Listed are 8 crystals of space group P3m1 that contain phosphorus. For each, lattice parameter a and density of states near the Fermi level were calculated with PBEsol, using Quantum ESPRESSO 7.5.

| crystal | a (Å) | DOS within 0.2 eV of the Fermi level (states/eV per atom) |
|---|---|---|
| Ga2InSb2P | 4.27 | 0.088 |
| AlInSbP | 4.20 | 0.089 |
| Ga2InSbP2 | 4.06 | 0.155 |
| Ga3SbAsP | 4.06 | 0.032 |
| RuPbAsP | 3.59 | 0.543 |
| Al2GaPN2 | 3.34 | 0.101 |
| CrCoAsP | 3.28 | 0.732 |
| Ni2PCl | 3.10 | 0.922 |

Of all entries, Ga2InSb2P has the largest lattice parameter a, at 4.27 Å, and Ni2PCl the smallest, at 3.10 Å. A larger lattice parameter a mostly goes with a lower density of states near the Fermi level. AlInSbP and Ga3SbAsP do not follow this tendency. The lattice parameter a of AlInSbP is larger (4.20 Å vs. 4.06 Å), yet its density of states near the Fermi level is higher than that of Ga3SbAsP (0.089 states/eV per atom vs. 0.032 states/eV per atom).

The data say nothing about whether the crystals can be prepared. Some of them are purely hypothetical.